We calculate volume per atom and shear modulus for 13 crystals of space group Pm with SevenNet-0, running SevenNet 0.13.0, and list the results below.

```json
[
  {"crystal": "Ni2PdRuSi4", "volume per atom (Å³)": 13.305, "shear modulus (GPa)": 46},
  {"crystal": "NiPdPt2Si4", "volume per atom (Å³)": 14.505, "shear modulus (GPa)": 35},
  {"crystal": "Ni2IrRuSi4", "volume per atom (Å³)": 13.244, "shear modulus (GPa)": 50},
  {"crystal": "ZrHf2Ti3Al2Ni", "volume per atom (Å³)": 18.153, "shear modulus (GPa)": 18},
  {"crystal": "Mg3Cd5O8", "volume per atom (Å³)": 15.080, "shear modulus (GPa)": 26},
  {"crystal": "MnCo3B4", "volume per atom (Å³)": 7.857, "shear modulus (GPa)": 91},
  {"crystal": "BiSb3Te4Se2", "volume per atom (Å³)": 32.482, "shear modulus (GPa)": 6},
  {"crystal": "Ti3Al5Co4", "volume per atom (Å³)": 13.525, "shear modulus (GPa)": 40},
  {"crystal": "Zn3Ni4Si3", "volume per atom (Å³)": 12.907, "shear modulus (GPa)": 37},
  {"crystal": "Co2NiPdSi3Ge", "volume per atom (Å³)": 13.040, "shear modulus (GPa)": 48},
  {"crystal": "Fe3NiB4", "volume per atom (Å³)": 7.928, "shear modulus (GPa)": 83},
  {"crystal": "Fe2CoNiB4", "volume per atom (Å³)": 7.905, "shear modulus (GPa)": 76},
  {"crystal": "Ni3Pd2Pt2IrSi4", "volume per atom (Å³)": 13.360, "shear modulus (GPa)": 27}
]
```

For the shear modulus, MnCo3B4 leads the table with 91 GPa, and BiSb3Te4Se2 comes last with 6 GPa. The table shows the volume per atom mostly running against the shear modulus: higher shear modulus, smaller volume per atom. Not every pair follows the pattern. For Ni2PdRuSi4 and Zn3Ni4Si3, the shear moduli are 46 GPa and 37 GPa, so Ni2PdRuSi4 has the higher shear modulus, yet the volumes per atom are 13.305 Å³ and 12.907 Å³, and the volume per atom of Ni2PdRuSi4 is the larger one. We split the table: 3 crystals contain boron and average 83 GPa for the shear modulus, the remaining ones 33 GPa.